We calculated the band gap, effective hole mass and effective electron mass of 7 crystals that contain bismuth with r2SCAN+D3(BJ), using GPAW. The results are summarized in the table. These calculations start from structures that had already been relaxed with PBE+D3(BJ). The column for mean atomic mass needs no calculation, since the formula determines it.

```
crystal	structure	mean atomic mass (u)	band gap (eV)	hole mass (mₑ)	electron mass (mₑ)
BiSbTeSe2	R3m	123.3	0.555	0.1	0.1
LiBiNF	R3m	62.2	1.726	1.4	0.7
Bi2Te3	R-3m	160.2	0.456	0.1	0.1
Bi2Se3	R-3m	131.0	0.396	0.1	0.1
BiBrO	P4/nmm	101.6	2.515	1.0	0.4
BiIO	P4/nmm	117.3	1.968	0.6	0.3
BiClO	P4/nmm	86.8	3.023	1.1	0.4
```

At 3.023 eV, the band gap of BiClO is the largest in the set. At the other end is Bi2Se3, with 0.396 eV. Crystals with a larger band gap tend to have a lower mean atomic mass. One exception is BiBrO. Its band gap of 2.515 eV is larger than the 1.726 eV of LiBiNF, but its mean atomic mass, 101.6 u, is higher than that of LiBiNF, 62.2 u. Consider BiClO 3.023 eV, BiBrO 2.515 eV, BiIO 1.968 eV. Here a single element moves down its group, and each step gives a lower value of the band gap. The 3 crystals that contain oxygen have a mean band gap of 2.502 eV, while the others have a mean of 0.783 eV.